Table of shear modulus and elastic constant C13 for crystals that contain manganese

The following table reports calculated shear modulus and elastic constant C13 for 10 crystals that contain manganese. The calculations were made with PET-OMat-S, and UPET was used throughout.

<table>
<tr><th>crystal</th><th>shear modulus (GPa)</th><th>C13 (GPa)</th></tr>
<tr><td>MnW3 (R-3m)</td><td>118.1</td><td>178</td></tr>
<tr><td>MnCrP2 (P-3m1)</td><td>86.4</td><td>145</td></tr>
<tr><td>Mn2Ni3O5 (R-3m)</td><td>83.8</td><td>105</td></tr>
<tr><td>MnNi4Pd2Pt (P4mm)</td><td>74.4</td><td>133</td></tr>
<tr><td>MnFe5CoNi (P4/mmm)</td><td>73.3</td><td>122</td></tr>
<tr><td>Mn2Fe2Ni3Pd (P4mm)</td><td>65.0</td><td>148</td></tr>
<tr><td>SrMnFeAsO6 (R3)</td><td>63.5</td><td>39</td></tr>
<tr><td>Mn3Ni3AsP2 (P-62m)</td><td>56.9</td><td>103</td></tr>
<tr><td>Mn3Cu3Sn2 (P4mm)</td><td>46.3</td><td>80</td></tr>
<tr><td>MnCdTeSe (P3m1)</td><td>7.8</td><td>44</td></tr>
</table>

The values of shear modulus lie between 7.8 GPa, found for MnCdTeSe, and 118.1 GPa, found for MnW3. As a rule, the shear modulus and the elastic constant C13 rise together in this table, although individual crystals may depart from this. The tendency does not hold for Mn2Ni3O5 and Mn2Fe2Ni3Pd. With a shear modulus of 83.8 GPa, Mn2Ni3O5 lies above Mn2Fe2Ni3Pd at 65.0 GPa, yet the elastic constant C13 of Mn2Ni3O5 is lower, with 105 GPa against 148 GPa. Some of these crystals exist only on paper, and calculations of this type do not indicate whether all of them can be produced.